The table that follows reports the volume per atom and minimum optical phonon frequency of 7 crystals of space group P4mm, each calculated with SevenNet-0 in SevenNet.

```
crystal       volume per atom (Å³)  min. optical phonon at Γ (cm⁻¹)
SrCaFe2Bi4                   26.97                           -59.60
ZnAlPb                       22.95                            21.37
LaInAg2Se2O2                 19.50                           -30.99
ZrNbPb2O6                    14.59                           -25.53
MoTeO6                       14.18                          -116.49
Re2MoTeO12                   14.10                          -109.96
HfVW2N2                      12.24                            82.90
```

The minimum optical phonon frequency does not follow the volume per atom in any evident way across this set. Imaginary phonon frequencies appear in the table as negative values. Where they occur, the structure cannot be regarded as stable in this form.